Recorded below are the surface energy and mean nearest-neighbour distance of 10 films that contain zirconium. Every value was calculated with PET-OMAD-S using UPET.

<table>
<tr><th>crystal</th><th>crystal structure</th><th>film</th><th>surface energy (J/m²)</th><th>mean nearest-neighbour distance (Å)</th></tr>
<tr><td>ZrB12(001)</td><td>Fm-3m</td><td>7.4 Å</td><td>3.57</td><td>1.737</td></tr>
<tr><td>ZrHfSi4(010)</td><td>Amm2</td><td>5.5 Å</td><td>2.06</td><td>2.517</td></tr>
<tr><td>ZrC(110)</td><td>rock salt</td><td>6.7 Å</td><td>3.30</td><td>2.164</td></tr>
<tr><td>Zr4C3N(11-20)</td><td>R-3m</td><td>8.3 Å</td><td>3.35</td><td>2.206</td></tr>
<tr><td>ZrTe(11-20)</td><td>NiAs type</td><td>3.7 Å</td><td>0.84</td><td>2.893</td></tr>
<tr><td>ZrHfC2(110)</td><td>P4/mmm</td><td>4.6 Å</td><td>1.84</td><td>2.195</td></tr>
<tr><td>Zr3Hf2C2N3(010)</td><td>Immm</td><td>4.6 Å</td><td>1.60</td><td>2.155</td></tr>
<tr><td>ZrPtGe2(100)</td><td>Pmn2_1</td><td>6.1 Å</td><td>1.35</td><td>2.611</td></tr>
<tr><td>ZrTaN(100)</td><td>P4/nmm</td><td>4.6 Å</td><td>2.26</td><td>2.086</td></tr>
<tr><td>BaZrS3(100)</td><td>Pnma</td><td>10.6 Å</td><td>0.59</td><td>2.585</td></tr>
</table>

ZrTe(11-20) shows the largest mean nearest-neighbour distance in the table (2.893 Å), ZrB12(001) the smallest (1.737 Å). On the whole, the mean nearest-neighbour distance is smaller where the surface energy is higher. Zr4C3N(11-20) and Zr3Hf2C2N3(010) do not fit the pattern. With 3.35 J/m², Zr4C3N(11-20) has a higher surface energy than Zr3Hf2C2N3(010) with 1.60 J/m², yet the mean nearest-neighbour distance of Zr4C3N(11-20) (2.206 Å) is larger than that of Zr3Hf2C2N3(010) (2.155 Å).